**Calculated work function, density of states near the Fermi level and surface energy of films that contain aluminium**

The following table summarises work function, density of states near the Fermi level and surface energy for 10 films that contain aluminium. The values were computed in GPAW 26.7.0 at the PBEsol level.

| crystal | crystal structure | film | work function (eV) | DOS within 0.2 eV of the Fermi level (states/eV per atom) | surface energy (J/m²) |
|---|---|---|---|---|---|
| AlGaNiPd(110) | P4mm | 8.3 Å | 4.810 | 0.46 | 1.4 |
| AlB2(11-20) | P6/mmm | 12.0 Å | 4.766 | 0.16 | 2.3 |
| AlBSbN(11-20) | R3m | 8.5 Å | 4.310 | 0.13 | 0.6 |
| TiAl2(001) | Cmcm | 5.6 Å | 4.212 | 0.78 | 1.9 |
| AlNi(11-20) | R-3m | 8.1 Å | 4.356 | 0.60 | 1.9 |
| Al4Co3(110) | C2/m | 10.9 Å | 4.457 | 1.00 | 1.9 |
| TiAlCoNi(110) | P4mm | 4.1 Å | 4.550 | 0.79 | 1.8 |
| AlRu(110) | CsCl type | 4.2 Å | 4.795 | 1.53 | 2.6 |
| AlPt(110) | P4/mmm | 4.5 Å | 5.046 | 0.39 | 1.2 |
| ScAl3(111) | Cu3Au type | 11.8 Å | 4.342 | 0.48 | 1.4 |

The work function is largest for AlPt(110), with 5.046 eV, and smallest for TiAl2(001), with 4.212 eV. For the crystals listed, the surface energy shows no clear dependence on the work function. For AlGaNiPd(110) (4.810 eV) and AlRu(110) (4.795 eV), the work function is nearly the same, whereas the surface energy is 1.4 J/m² for the former and 2.6 J/m² for the latter.